Calculated densities of states near the Fermi level for 8 crystals that contain tantalum (PBE, VASP). The mean atomic mass needs no calculation beyond the formula.

| crystal | mean atomic mass (u) | DOS within 0.2 eV of the Fermi level (states/eV per atom) |
|---|---|---|
| Ta2Nb3CN4 (P3m1) | 70.87 | 0.298 |
| TiTaMo4 (Amm2) | 102.10 | 0.651 |
| TaNb2W2 (I4/mmm) | 146.89 | 0.853 |
| Ta2SiGe (Pmmm) | 115.65 | 0.433 |
| TaNbCoRu5 (Immm) | 104.77 | 1.160 |
| TaMoN (P3m1) | 96.97 | 0.642 |
| ZrTiTaN3 (P3m1) | 60.34 | 0.422 |
| TaNbC2 (Pmma) | 74.47 | 0.431 |

The highest density of states near the Fermi level in the table is that of TaNbCoRu5 (1.160 states/eV per atom), the lowest that of Ta2Nb3CN4 (0.298 states/eV per atom). Most crystals with a higher mean atomic mass have a higher density of states near the Fermi level too, but the trend is not strict.

Ta2SiGe goes against this: its mean atomic mass is higher than that of TiTaMo4 (115.65 u against 102.10 u), yet its density of states near the Fermi level of 0.433 states/eV per atom is lower than the 0.651 states/eV per atom of TiTaMo4. Averaged over the 3 crystals that contain nitrogen, the density of states near the Fermi level is 0.454 states/eV per atom. The remaining crystals average 0.706 states/eV per atom.